**Maximum atomic spin moment and density of states near the Fermi level of films with (100) faces**

Each row is one of 9 films with (100) faces, with its calculated maximum atomic spin moment and density of states near the Fermi level. The method was r2SCAN, and the program was VASP. The structures were relaxed beforehand with PBEsol.

| crystal | crystal structure | film | max. spin moment of an atom (μB) | DOS within 0.2 eV of the Fermi level (states/eV per atom) |
|---|---|---|---|---|
| Mn2Ga5(100) | P4/mbm | 8.7 Å | 3.46 | 0.474 |
| CoPd(100) | Pmmn | 9.2 Å | 2.23 | 0.811 |
| CoRuSiGe(100) | P2_1 | 9.2 Å | 0.72 | 0.481 |
| FeCoPt(100) | Imm2 | 3.9 Å | 3.18 | 0.960 |
| MgMn2GaGe2(100) | – | 8 Å, Ga at the surface | 3.56 | 0.555 |
| CaMnSn(100) | P4/nmm | 8.9 Å | 3.94 | 0.690 |
| ZrFe2Si2(100) | I4/mmm | 3.8 Å | 2.17 | 0.576 |
| CaMn2Ge2(100) | I4/mmm | 7.9 Å | 3.53 | 0.601 |
| VPt3(100) | I4/mmm | 3.8 Å | 1.16 | 0.959 |

The maximum atomic spin moment of CaMnSn(100) is the largest here, at 3.94 μB. That of CoRuSiGe(100) is the smallest, at 0.72 μB. Here the maximum atomic spin moment of a crystal does not help to predict its density of states near the Fermi level.